Calculations with PET-OMat-S in UPET gave the density, bulk modulus and elastic constant C11 of 14 crystals that contain nitrogen. The table below shows the results.

```
crystal    structure  density (g/cm³)  bulk modulus (GPa)  C11 (GPa)
Nb5MoN6        P-6m2             8.27                 321      531.0
Si5GeN8         R-3m             4.42                 272      619.2
ZrNb4VN6        P3m1             7.59                 249      337.2
Zr2HfN3       I4/mmm             9.31                 240      413.8
TiNbV2N4        P3m1             5.53                 236      322.9
HfNb2CN2       P-3m1             9.75                 233      391.3
TiTaN           P3m1            10.37                 221      404.8
Sc5VN6         P-3m1             4.53                 199      405.9
Y3Sc2GaN6       P3m1             5.51                 169      309.4
MgSiN2          P3m1             3.01                 145      277.3
Sc3V3N8          P-6             3.21                 125      138.0
Hf2Ti4CN       P-3m1             7.86                 124      222.4
SmTi2AlN      P4/mmm             5.54                 117      208.1
SnPbSbN         P3m1             7.85                  38       78.8
```

Most crystals with a higher bulk modulus also show a higher elastic constant C11. ZrNb4VN6 goes against this tendency when set beside Sc5VN6. Its bulk modulus is higher (249 GPa against 199 GPa). Its elastic constant C11 is lower (337.2 GPa against 405.9 GPa). TiNbV2N4 is another exception. Its bulk modulus of 236 GPa is higher than that of TiTaN (221 GPa), yet its elastic constant C11 of 322.9 GPa is lower than the 404.8 GPa of TiTaN. The 4 crystals that contain niobium have a mean bulk modulus of 260 GPa. The others have a mean of 165 GPa. Of the crystals in the table, Nb5MoN6 has the highest bulk modulus, at 321 GPa. SnPbSbN has the lowest, at 38 GPa.